This table brings together the mean nearest-neighbour distance, density and band gap of 6 crystals that contain sodium. The numbers come from calculations with LDA in CP2K 2026.2.

```
crystal,structure,mean nearest-neighbour distance (Å),density (g/cm³),band gap (eV)
Na2Te,P6_3/mmc,3.119,3.7,0.875
Na3Sb,P6_3/mmc,3.064,2.9,0.468
Na2S,antifluorite,2.770,2.0,2.422
NaTlO2,R-3m,2.324,8.3,0.654
NaSbF6,Fm-3m,1.945,3.1,4.584
Na3VO4,I-42m,1.911,2.7,3.908
```

Among these crystals, NaSbF6 has the largest band gap, at 4.584 eV, while Na3Sb has the smallest band gap, at 0.468 eV. On the whole, the mean nearest-neighbour distance and the band gap run against each other: where the mean nearest-neighbour distance is larger, the band gap tends to be smaller. Not every crystal fits, though. Na2Te has a mean nearest-neighbour distance of 3.119 Å against 3.064 Å for Na3Sb, but its band gap, at 0.875 eV, is larger than the 0.468 eV of Na3Sb. Measured band gaps are usually larger than those calculated with LDA.